Computed mean nearest-neighbour distance, ionisation energy and band gap in single layers

Using SIESTA with revPBE, I calculated the mean nearest-neighbour distance, ionisation energy and band gap of 20 single layers, as listed below.

| crystal | mean nearest-neighbour distance (Å) | ionisation energy (eV) | band gap (eV) |
|---|---|---|---|
| MoTe2 | 2.774 | 4.7 | 1.0 |
| MoSe2 | 2.581 | 5.2 | 1.4 |
| SbBrO | 2.532 | 6.4 | 1.7 |
| GeAs | 2.528 | 5.2 | 1.4 |
| CoCl2 | 2.477 | 6.3 | 0.4 |
| ZrIN | 2.475 | 5.0 | 0.7 |
| Ge2AsP | 2.438 | 5.3 | 1.6 |
| GeP | 2.399 | 5.6 | 1.7 |
| PbO | 2.395 | 3.9 | 2.4 |
| WMoS2O2 | 2.165 | 5.4 | 1.1 |
| WO2 | 2.063 | 6.4 | 1.4 |
| PtO2 | 2.063 | 7.1 | 1.7 |
| WMoO4 | 2.045 | 6.4 | 1.1 |
| ZnO | 2.031 | 3.8 | 1.2 |
| V2Sn3O8 | 1.846 | 5.5 | 2.4 |
| AlN | 1.817 | 5.4 | 3.1 |
| Al3BN4 | 1.637 | 5.4 | 3.1 |
| AlBN2 | 1.552 | 5.5 | 3.9 |
| AlB3N4 | 1.512 | 5.6 | 4.4 |
| BN | 1.462 | 5.9 | 4.5 |

Crystals with a larger mean nearest-neighbour distance mostly had a smaller band gap. This did not hold for SbBrO compared with WMoO4. With a larger mean nearest-neighbour distance of 2.532 Å against 2.045 Å, SbBrO still had a larger band gap, 1.7 eV against 1.1 eV. MoTe2 had the largest mean nearest-neighbour distance in the table (2.774 Å), and BN had the smallest mean nearest-neighbour distance (1.462 Å).